In this table you will find 17 crystals of two elements. I computed their density and formation energy with PBEsol, running GPAW. The column with the mean atomic mass needs no calculation, since the formula already fixes it.

| crystal | structure | density (g/cm³) | formation energy (eV/atom) | mean atomic mass (u) |
|---|---|---|---|---|
| Sb2O3 | P-42_1c | 6.165 | -1.3190 | 58.30 |
| CuO | P4_2/mmc | 6.106 | -0.5764 | 39.77 |
| MoN | WC type | 9.239 | -0.5200 | 54.98 |
| SiSe2 | I-42d | 4.058 | -0.4032 | 62.01 |
| VSi | Cmmm | 5.159 | -0.3859 | 39.51 |
| SrSi2 | P6/mmm | 3.579 | -0.3728 | 47.93 |
| InTe | I4/mcm | 6.646 | -0.2475 | 121.21 |
| VPt | CsCl type | 13.933 | -0.1910 | 123.01 |
| GaAu2 | P6_3/mmc | 15.210 | -0.1256 | 154.55 |
| Al12Mo | Im-3 | 3.250 | -0.1134 | 32.29 |
| Al2Cu | P4/mmm | 4.081 | -0.0301 | 39.17 |
| CuSn4 | Ccce | 7.694 | -0.0242 | 107.68 |
| Ti3Cu | Cu3Au type | 5.709 | 0.0075 | 51.79 |
| SiGe | P6_3mc | 3.905 | 0.0245 | 50.36 |
| MnMo | P4/mmm | 9.617 | 0.1295 | 75.44 |
| Al2Mo | antifluorite | 4.550 | 0.5012 | 49.97 |
| BP | rock salt | 3.507 | 0.5473 | 20.89 |

As a rough rule, the higher the density, the higher the mean atomic mass, with some exceptions. I would point to CuO and SiSe2 as a case that goes against this. Although CuO has the higher density (6.106 g/cm³, compared with 4.058 g/cm³), its mean atomic mass (39.77 u) is lower than that of SiSe2 (62.01 u). Density is mass over volume per atom, so SiSe2 can be less dense than CuO with heavier atoms only because each atom takes more room, at 25.4 Å³ against 10.8 Å³. If I average the density over the 3 crystals that contain aluminium, I get 3.960 g/cm³. For the rest the mean is 7.181 g/cm³.